### Worked example: band gap, ionisation energy and electron affinity of films that contain caesium

We start from a table of 6 films that contain caesium. The columns give the band gap, ionisation energy and electron affinity, which were obtained from PBEsol+D3(BJ) calculations run in GPAW 26.7.0. A relaxation with r2SCAN provided the crystal structures for these calculations.

| crystal | crystal structure | film | band gap (eV) | ionisation energy (eV) | electron affinity (eV) |
|---|---|---|---|---|---|
| Cs2O(11-20) | R-3m | 18.6 Å | 0.847 | 2.2 | 1.38 |
| Cs3HF2(001) | Immm | 12.8 Å | 2.517 | 3.2 | 0.67 |
| CsBaI3(100) | Pnma | 9.1 Å | 3.652 | 6.0 | 2.32 |
| CsKF2(110) | P4/mmm | 11.4 Å | 4.545 | 5.3 | 0.72 |
| Cs3BrCl2(10-10) | P-3m1 | 8.6 Å | 3.434 | 5.1 | 1.68 |
| Cs2SnCl6(111) | Fm-3m | 18.6 Å | 2.755 | 6.8 | 4.02 |

The electron affinity ranges from 0.67 eV for Cs3HF2(001) up to 4.02 eV for Cs2SnCl6(111). There is a clear tendency here: where the ionisation energy is higher, the electron affinity is usually larger too. Compare Cs3HF2(001) and Cs2O(11-20). Cs3HF2(001) has the higher ionisation energy, 3.2 eV against 2.2 eV. But its electron affinity, 0.67 eV, is smaller than the 1.38 eV of Cs2O(11-20).